**A table of formation energy, density and mean nearest-neighbour distance for crystals that contain tin**

This table shows the formation energy, density and mean nearest-neighbour distance of 12 crystals that contain tin. None of the values is measured: all were calculated in VASP 6.6.1 with LDA.

| crystal | formation energy (eV/atom) | density (g/cm³) | mean nearest-neighbour distance (Å) |
|---|---|---|---|
| SiSnPbO6 (P2) | -1.733 | 4.3 | 1.763 |
| ZnGe2SnO7 (C2) | -1.901 | 5.5 | 1.812 |
| SrCaSn2O6 (P4/mmm) | -2.532 | 5.9 | 2.168 |
| NbSi4Ge6Sn (C222) | 0.239 | 4.6 | 2.423 |
| HgSnS3 (R-3) | -0.389 | 6.3 | 2.470 |
| Si2Ge2SnPb (Cm) | 0.189 | 5.6 | 2.472 |
| Ni4CuAuSn2 (R-3m) | -0.172 | 11.5 | 2.509 |
| Ge5Sn3 (P-43m) | 0.037 | 5.6 | 2.543 |
| NiAu2Sn (Heusler) | 0.033 | 14.7 | 2.756 |
| SiSn (rock salt) | 0.271 | 5.7 | 2.783 |
| Hg3Sn2TeSe4 (I4mm) | -0.236 | 8.7 | 2.830 |
| SnPb5Se3S3 (Cm) | -0.570 | 7.9 | 2.927 |

Of all the crystals listed, SnPb5Se3S3 has the largest mean nearest-neighbour distance, at 2.927 Å. The smallest mean nearest-neighbour distance belongs to SiSnPbO6, at 1.763 Å. If we compare the density with the mean nearest-neighbour distance, we see a general tendency for a higher density to come with a larger mean nearest-neighbour distance.

We should not read too much into this tendency. For HgSnS3 the density is 6.3 g/cm³ and for Ge5Sn3 it is 5.6 g/cm³, so HgSnS3 has the higher density. Its mean nearest-neighbour distance, however, is smaller, at 2.470 Å against 2.543 Å. A similar density does not mean a similar mean nearest-neighbour distance. ZnGe2SnO7 (5.5 g/cm³) and Ge5Sn3 (5.6 g/cm³) show this, with mean nearest-neighbour distances of 1.812 Å and 2.543 Å.

Measured volumes are usually slightly larger than those from LDA, and measured densities correspondingly slightly lower. Whether all of these crystals can be made is a question that calculations of this kind leave open, and some of them exist only on paper.